## Net spin moments per atom: results for crystals of space group I4/mmm

Here are the calculated net spin moments per atom of 8 crystals of space group I4/mmm. Method: r2SCAN, run in GPAW 26.7.0. All crystal structures had been relaxed with PBE before these calculations. The column with mean atomic mass needs no calculation. The formula fixes it.

| crystal | net moment per atom (μB) | mean atomic mass (u) |
|---|---|---|
| Ni | 0.000 | 59 |
| Fe | 0.000 | 56 |
| BaCr2As2 | 0.000 | 78 |
| Mn | 0.000 | 55 |
| CeCu2Ge2 | 0.133 | 82 |
| LiTlRu2 | 0.777 | 103 |
| LaMn2Si2 | 0.855 | 61 |
| MnAu2 | 1.392 | 150 |

The 3 crystals that contain manganese have a mean net spin moment per atom of 0.749 μB. For the others, the mean is 0.182 μB. Where the mean atomic mass is higher, the net spin moment per atom is usually larger too. Compare CeCu2Ge2 and LaMn2Si2. CeCu2Ge2 has a higher mean atomic mass (82 u, against 61 u for LaMn2Si2), but a smaller net spin moment per atom (0.133 μB, against 0.855 μB).